We calculate the formation energy and mean nearest-neighbour distance of 9 crystals that contain copper with PBEsol, running the unnamed code, and collect the results in this table. The calculations do not produce the mean atomic mass. We compute it from the formula.

| crystal | formation energy (eV/atom) | mean nearest-neighbour distance (Å) | mean atomic mass (u) |
|---|---|---|---|
| Mg2CdCu3O6 (R32) | -1.271 | 2.02 | 37.3 |
| MgCu2SiS4 (Pmn2_1) | -0.753 | 2.21 | 38.5 |
| InCuSe2 (Ima2) | -0.380 | 2.44 | 84.1 |
| SrCu2Sb2 (P-3m1) | -0.298 | 2.71 | 91.6 |
| CdCu2SiSe4 (Aem2) | -0.272 | 2.36 | 72.9 |
| Ni3Cu3Se5S (P3m1) | -0.160 | 2.30 | 66.1 |
| ZrCu (CsCl type) | -0.114 | 2.79 | 77.4 |
| TiAl4Cu (Cmme) | -0.042 | 2.53 | 36.6 |
| Al3Cu3Ag (R3m) | 0.028 | 2.60 | 54.2 |

Crystals with a larger mean nearest-neighbour distance mostly have a higher formation energy as well. The tendency does not hold for InCuSe2 and Ni3Cu3Se5S. Although InCuSe2 has a larger mean nearest-neighbour distance (2.44 Å, against 2.30 Å for Ni3Cu3Se5S), its formation energy of -0.380 eV/atom is lower than the -0.160 eV/atom of Ni3Cu3Se5S. ZrCu has the largest mean nearest-neighbour distance in the table, at 2.79 Å, and Mg2CdCu3O6 has the smallest, at 2.02 Å.